## Films with (100) faces and their calculated density of states near the Fermi level, surface energy and mean nearest-neighbour distance

The density of states near the Fermi level, surface energy and mean nearest-neighbour distance of 9 films with (100) faces, calculated at the PBE level with the unnamed code, are listed in the table.

```
crystal,crystal structure,film,DOS within 0.2 eV of the Fermi level (states/eV per atom),surface energy (J/m²),mean nearest-neighbour distance (Å)
Hf4CdPd(100),C2/m,17.8 Å,1.1,2.639,2.95
Fe3C(100),Pnma,10.0 Å,0.9,2.984,1.96
IrO2(100),rutile,6.8 Å,0.8,1.906,1.96
TiNb3N4(100),Imm2,7.4 Å,0.6,2.655,2.11
WMoN2(100),Imm2,8.6 Å,0.6,1.775,2.12
Ba2TiMnSb4(100),I-4m2,4.4 Å,0.5,0.576,2.92
In4CuAg(100),I422,6.9 Å,0.4,0.455,2.79
TaWO4(100),P-42_1m,5.0 Å,0.4,1.327,1.91
In3Cu5O4(100),P2,9.0 Å,0.1,0.298,1.97
```

The highest surface energy is found for Fe3C(100) (2.984 J/m²), the lowest for In3Cu5O4(100) (0.298 J/m²). As a general tendency, crystals whose surface energy is higher also have a higher density of states near the Fermi level. This tendency is not followed by TiNb3N4(100) and IrO2(100). Although the surface energy of TiNb3N4(100) is higher (2.655 J/m² against 1.906 J/m²), its density of states near the Fermi level of 0.6 states/eV per atom is lower than the 0.8 states/eV per atom of IrO2(100). Similar surface energies are obtained for Hf4CdPd(100) and TiNb3N4(100) (2.639 J/m² against 2.655 J/m²), whereas their densities of states near the Fermi level are clearly distinct (1.1 states/eV per atom against 0.6 states/eV per atom).